## Computed elastic constant C12, elastic constant C13 and elastic constant C11 for crystals of three elements

The following table holds elastic constant C12, elastic constant C13 and elastic constant C11 of 16 crystals of three elements, as computed with SevenNet-0 in SevenNet 0.13.0.

```
crystal,C12 (GPa),C13 (GPa),C11 (GPa)
ThK2F6 (P-62m),32.0,21,61.63
Ga2GeSe (I-42d),33.8,30,50.91
Cd6TeSe5 (P3m1),35.9,31,56.81
Sr4P2O (I4/mmm),28.2,33,83.99
MgZn5S6 (R3),52.2,43,107.88
Fe3Co2Ni (P-3m1),79.7,51,163.58
Si14GeSn (R3),51.6,51,89.20
AlIn3O6 (R3),141.5,104,278.07
Al4Ni5Cu3 (P3m1),131.8,106,232.55
CoNiPd (P3m1),162.6,129,308.70
CoNiP2 (P-3m1),258.7,155,305.44
Fe2Co3Pt3 (P-4m2),187.7,158,223.93
Mn5Ni4Pt (P4/mmm),144.9,158,172.35
Nb4WMo5 (P4/mmm),206.6,197,283.03
CoWGe (P-62m),211.2,221,295.11
Ta6CN2 (P-31m),225.9,221,380.10
```

The elastic constant C11 is highest for Ta6CN2 (380.10 GPa) and lowest for Ga2GeSe (50.91 GPa). The elastic constant C11 and the elastic constant C12 tend to rise together here: a higher elastic constant C11 usually comes with a higher elastic constant C12. Not every pair follows the pattern. For Sr4P2O and Ga2GeSe, the elastic constants C11 are 83.99 GPa and 50.91 GPa, so Sr4P2O has the higher elastic constant C11, yet the elastic constants C12 are 28.2 GPa and 33.8 GPa, and the elastic constant C12 of Sr4P2O is the lower one. Mean elastic constant C11: 259.35 GPa for the 5 crystals that contain cobalt, 163.32 GPa for all others.